For 6 crystals that contain potassium, volume per atom and effective electron mass were calculated with PBEsol+D3(BJ) in GPAW and are given in the table. The mean atomic mass was derived from the formula alone.

| crystal | mean atomic mass (u) | volume per atom (Å³) | electron mass (mₑ) |
|---|---|---|---|
| K2BrCl (R-3m) | 48.39 | 30.55 | 0.4 |
| KCdF3 (cubic perovskite) | 41.70 | 16.46 | 0.4 |
| KMgF3 (cubic perovskite) | 24.08 | 12.38 | 0.5 |
| KAlSi (half-Heusler) | 31.39 | 23.49 | 0.1 |
| K4IBrCl2 (P2/m) | 54.26 | 32.21 | 0.4 |
| CsKNaAlH6 (F-43m) | 22.80 | 13.38 | 0.4 |

In most pairs of crystals, the one with the higher mean atomic mass also had the larger volume per atom. KCdF3 and KAlSi did not fit the tendency. KCdF3 had the higher mean atomic mass, 41.70 u against 31.39 u, and still the smaller volume per atom, 16.46 Å³ against 23.49 Å³. Of the crystals listed, K4IBrCl2 had the largest volume per atom, 32.21 Å³, and KMgF3 the smallest volume per atom, 12.38 Å³.